The following values of the defect formation energy, maximum shift of a host atom and outward shift of the neighbours refer to 8 point defects in crystals that contain nitrogen and were obtained from PBEsol calculations performed with Quantum ESPRESSO.

```
crystal    crystal structure                                                    defect  defect formation energy (eV)  max. shift of a host atom (Å)  mean outward shift of neighbours (Å)
SiGe5N8                 R-3m                N vacancy (next to 4 Ge), cell of 27 atoms                          2.79                           0.15                                 -0.03
TaWMo2N4                P3m1                              Ta vacancy, cell of 31 atoms                          0.78                           0.09                                  0.01
TaVN2                    P-6                 V vacancy (site 2 of 3), cell of 35 atoms                          5.32                           0.09                                  0.06
ZrHf3N4                Pm-3m       N vacancy (next to 4 Hf and 2 Zr), cell of 31 atoms                          3.48                           0.04                                  0.02
ZrTiN2                  R-3m                N vacancy (next to 6 Zr), cell of 31 atoms                          3.40                           0.04                                  0.04
YSc2InN4                P2/m  N vacancy (next to 2 In, 3 Sc and 1 Y), cell of 31 atoms                          2.42                           0.14                                  0.05
Ti2NbMoN4              P-3m1                       Mo-on-Nb antisite, cell of 32 atoms                          0.77                           0.02                                 -0.02
Al3InN4                 P3m1                 N vacancy (site 2 of 4), cell of 31 atoms                          4.52                           0.25                                  0.05
```

The highest defect formation energy in the table belongs to the V vacancy in TaVN2 (5.32 eV), the lowest to the Mo-on-Nb antisite in Ti2NbMoN4 (0.77 eV). Taken as a whole, the data suggest that a higher defect formation energy is usually accompanied by a larger outward shift of the neighbours. The tendency does not hold for the N vacancy in ZrHf3N4 and the N vacancy in YSc2InN4. With a defect formation energy of 3.48 eV, the N vacancy in ZrHf3N4 exceeds the N vacancy in YSc2InN4 (2.42 eV) in this respect, but its outward shift of the neighbours of 0.02 Å is smaller than that of the N vacancy in YSc2InN4, which is 0.05 Å. The N vacancy in SiGe5N8 and the Ta vacancy in TaWMo2N4 likewise depart from the tendency: the N vacancy in SiGe5N8 has the higher defect formation energy (2.79 eV against 0.78 eV), but its outward shift of the neighbours of -0.03 Å is smaller than that of the Ta vacancy in TaWMo2N4, which is 0.01 Å.